Crystals with the zinc-blende structure compared by minimum direct gap and lattice parameter a

The table below lists the minimum direct gap and lattice parameter a of 10 crystals with the zinc-blende structure, as calculated with PBEsol in ABINIT. It should be kept in mind that the mean atomic mass is determined by the formula, not by the calculations.

\begin{tabular}{lrrr}
\hline
crystal & minimum direct gap (eV) & mean atomic mass (u) & a (Å) \\
\hline
BeTe & 3.65 & 68.3 & 5.6099 \\
YN & 2.15 & 51.5 & 5.2264 \\
BeS & 5.53 & 20.5 & 4.8379 \\
TiGe & 0.16 & 60.2 & 5.7656 \\
PbSe & 1.05 & 143.1 & 6.7862 \\
BeSe & 4.29 & 44.0 & 5.1307 \\
ZnS & 2.07 & 48.7 & 5.3558 \\
BN & 8.86 & 12.4 & 3.6076 \\
GaAs & 0.41 & 72.3 & 5.6614 \\
PbTe & 1.11 & 167.4 & 7.2077 \\
\hline
\end{tabular}

Within this set, the largest lattice parameter a belongs to PbTe (7.2077 Å), while the smallest lattice parameter a is found for BN (3.6076 Å). In general, the mean atomic mass increases with the lattice parameter a, although the correspondence is not strict. TiGe departs from this trend. Its lattice parameter a is larger than that of BeTe (5.7656 Å against 5.6099 Å), yet its mean atomic mass is lower (60.2 u against 68.3 u). In the series BeS 4.8379 Å, BeSe 5.1307 Å, BeTe 5.6099 Å, a single element is replaced by the next one down its group, and the lattice parameter a rises at each step.